Results for crystals of space group Pmmm that contain chlorine: band gap, lattice parameter a and effective hole mass

For 12 crystals of space group Pmmm that contain chlorine, band gap, lattice parameter a and effective hole mass were calculated with PBE using VASP. The results are given below.

\begin{tabular}{lrrr}
\hline
crystal & band gap (eV) & a (Å) & hole mass (mₑ) \\
\hline
Cs2Pb2I3Cl3 & 1.35 & 5.70 & 0.167 \\
CsSnI2Cl & 1.72 & 4.66 & 0.397 \\
Cs2SnPbI3Cl3 & 1.07 & 5.64 & 0.133 \\
Cs2SnPbI5Cl & 1.03 & 6.10 & 0.115 \\
K2SnPbICl5 & 1.09 & 5.61 & 0.145 \\
CsPbICl2 & 2.67 & 4.63 & 1.060 \\
CsGeI2Cl & 1.83 & 4.50 & 0.407 \\
CsPbI2Cl & 2.40 & 4.71 & 0.539 \\
Cs2SnPbICl5 & 1.23 & 5.67 & 0.157 \\
Tl2SnPbICl5 & 1.05 & 5.60 & 0.143 \\
Cs2Sn2I3Cl3 & 0.33 & 5.59 & 0.059 \\
CsCdI2Cl & 1.66 & 4.49 & 0.623 \\
\hline
\end{tabular}

Lattice parameter a and effective hole mass tend to move in opposite directions here. Crystals with a larger lattice parameter a mostly show a smaller effective hole mass. The tendency does not hold for Cs2Pb2I3Cl3 compared with Cs2Sn2I3Cl3. With lattice parameter a values of 5.70 Å and 5.59 Å, their effective hole masses are 0.167 mₑ and 0.059 mₑ, so the effective hole mass of Cs2Pb2I3Cl3 is larger. Cs2SnPbI5Cl has the largest lattice parameter a, at 6.10 Å. CsCdI2Cl has the smallest, at 4.49 Å. The 7 crystals that contain tin have a mean lattice parameter a of 5.55 Å. For the others the mean is 4.81 Å. Known tendency of PBE: band gaps below the measured ones.